We calculated the ionisation energy, electron affinity and band gap of 9 films with (001) faces that contain silicon using r2SCAN as implemented in VASP 6.6.1, and the results are collected in the following table.

```
crystal	crystal structure	film	ionisation energy (eV)	electron affinity (eV)	band gap (eV)
SiGeO4(001)	P2_1/c	9.4 Å	7.5	4.14	3.3
SiO2(001)	rutile	8.0 Å	7.1	3.70	3.4
LiInSi2O6(001)	C2/c	5.1 Å	6.2	4.40	1.8
Si3Ge2(001)	C2/m	5.4 Å, H-capped	5.4	3.01	2.4
AlSiP3(001)	Pnma	12.1 Å	5.3	4.67	0.7
Si(001)	diamond	9.5 Å, H-capped	5.3	3.73	1.5
Si3Sn(001)	Cmcm	4.0 Å, H-capped	5.2	2.90	2.3
SiGe2(001)	C2/c	12.9 Å, H-capped	4.6	3.50	1.1
SiSn(001)	Pmma	18.3 Å, H-capped	4.4	4.09	0.3
```

Across the table, the ionisation energy generally follows the band gap: where the band gap is larger, the ionisation energy is usually higher too. This trend does not hold for every pair, however. Of Si3Sn(001) and AlSiP3(001), Si3Sn(001) has the larger band gap (2.3 eV against 0.7 eV), yet its ionisation energy (5.2 eV) is lower than that of AlSiP3(001) (5.3 eV).

The 3 crystals that contain oxygen have a mean band gap of 2.8 eV, while the remaining ones average 1.4 eV. The band gap is largest for SiO2(001) (3.4 eV) and smallest for SiSn(001) (0.3 eV).